Using MACE at the MACE-MPA-0 level, we calculated the mean nearest-neighbour distance and density of 15 crystals of space group Pa-3. The table summarizes the results. The mean atomic mass is not a calculated result but follows from the chemical formula.

```
crystal  mean nearest-neighbour distance (Å)  density (g/cm³)  mean atomic mass (u)
CoS2                                    2.19              5.0                  41.0
ZnS2                                    2.25              3.9                  43.2
RuS2                                    2.28              6.0                  55.1
SnS2                                    2.62              4.6                  60.9
HgO2                                    1.78              8.7                  77.5
MoSe2                                   2.54              7.2                  84.6
PdAs2                                   2.48              7.6                  85.4
VTe2                                    2.79              6.6                 102.0
FeTe2                                   2.58              8.5                 103.7
PdSb2                                   2.72              8.2                 116.6
IrSe2                                   2.51             10.4                 116.7
HgSe2                                   2.54              7.4                 119.5
SnTe2                                   2.91              5.6                 124.6
HfTe2                                   2.90              8.0                 144.6
PtBi2                                   2.83             12.7                 204.3
```

Crystals with a higher mean atomic mass tend to have a larger mean nearest-neighbour distance as well. IrSe2 departs from this trend: its mean atomic mass of 116.7 u exceeds the 60.9 u of SnS2, yet its mean nearest-neighbour distance of 2.51 Å is smaller than the 2.62 Å of SnS2. Another counterexample involves HgSe2 and VTe2. Although HgSe2 has the higher mean atomic mass of the two (119.5 u against 102.0 u), its mean nearest-neighbour distance of 2.54 Å is smaller than the value of 2.79 Å for VTe2.